On the density and volume per atom of crystals that contain thallium

For 10 crystals that contain thallium, density and volume per atom were calculated with PET-OMat-S in UPET and are tabulated below. The mean atomic mass is taken from the formula rather than computed.

| crystal | mean atomic mass (u) | density (g/cm³) | volume per atom (Å³) |
|---|---|---|---|
| Cr3TlB4 (Pmmm) | 50.5 | 8.2 | 10.3 |
| CaLaTlMoO6 (F-43m) | 57.5 | 6.6 | 14.5 |
| Tl2CuPb2O6 (I4/mmm) | 89.3 | 9.6 | 15.4 |
| MgTiTlAg (F-43m) | 96.1 | 8.1 | 19.7 |
| InTlSbN (P3m1) | 113.7 | 7.8 | 24.3 |
| GaTlAsP (P3m1) | 95.0 | 6.0 | 26.1 |
| TlAgSn2P4 (I-4) | 84.2 | 5.3 | 26.2 |
| La3Mg3GaTl2 (P-6) | 107.6 | 6.4 | 27.8 |
| La3Tl (Cu3Au type) | 155.3 | 7.9 | 32.8 |
| TlI (Cmcm) | 165.6 | 6.5 | 42.4 |

- With 42.4 Å³, TlI tops the table in volume per atom. At the bottom is Cr3TlB4, with 10.3 Å³.
- A larger volume per atom mostly goes with a higher mean atomic mass.
- One case against the tendency is TlAgSn2P4 versus MgTiTlAg: volume per atom 26.2 Å³ against 19.7 Å³, but mean atomic mass 84.2 u against 96.1 u, so the mean atomic mass of TlAgSn2P4 is lower.